# Table of substitution energy and distance to the site's neighbours across bismuth-doped crystals

The following table gives calculated substitution energy and distance to the site's neighbours for 13 bismuth-doped crystals. The calculations used r2SCAN and were carried out in VASP.

```
crystal,crystal structure,defect,substitution energy (eV),mean distance to neighbours (Å)
WN,WC type,"Bi-doped, cell of 36 atoms",3.292,2.4554
Ni3Si,Cu3Au type,"Bi-doped, cell of 32 atoms",3.203,2.5948
Si7Ge,P3m1,"Bi-doped, cell of 32 atoms",1.865,2.6197
Mg2ZnO3,P-3m1,"Bi-doped, cell of 24 atoms",5.720,2.3478
Ge2TeSe,R3m,"Bi-doped, cell of 28 atoms",1.047,2.9948
GeSnO4,P-42_1m,"Bi-doped, cell of 24 atoms",3.526,2.1667
Pd2Si,antifluorite,"Bi-doped, cell of 24 atoms",2.360,2.7128
Rh3Sn2S2,R-3m,"Bi-doped, cell of 28 atoms",1.931,2.6558
SiB3,Imma,"Bi-doped, cell of 64 atoms",2.867,2.2064
TaAs,I4_1md,"Bi-doped, cell of 36 atoms",3.119,2.7559
SnC,zinc blende,"Bi-doped, cell of 32 atoms",2.601,2.3521
Ca2Br3Cl,Pm,"Bi-doped, cell of 24 atoms",6.085,3.1294
WSnO5,C2,"Bi-doped, cell of 28 atoms",2.929,2.2107
```

In this table, substitution energy and distance to the site's neighbours show no clear relation to each other.